Density and volume per atom of crystals that contain rubidium: calculated values

The table lists the density and volume per atom of 8 crystals that contain rubidium, which I calculated with PET-MAD-S 1.6 in UPET. Unlike the other columns, the mean atomic mass follows directly from the formula.

```
crystal	structure	density (g/cm³)	mean atomic mass (u)	volume per atom (Å³)
Cs3RbI4	Im-3m	4.3	124.0	47.48
RbI	rock salt	3.5	106.2	50.63
Rb2AgBiF6	Fm-3m	5.0	60.2	19.80
RbCdF3	cubic perovskite	4.9	51.0	17.13
RbMg2TlF6	P4/mmm	5.6	45.2	13.43
Rb4SrMgZn2F12	I4/mmm	4.4	40.6	15.28
Rb3NaH4	C2	2.5	35.4	23.31
RbSn2P3O12	R-3	4.2	33.8	13.40
```

The volume per atom ranges from 13.40 Å³ for RbSn2P3O12 to 50.63 Å³ for RbI. In general, where the mean atomic mass is higher, the volume per atom tends to be larger too. RbCdF3 and Rb3NaH4 go against this. RbCdF3 has the higher mean atomic mass of the two (51.0 u against 35.4 u), but its volume per atom of 17.13 Å³ is smaller than the 23.31 Å³ of Rb3NaH4.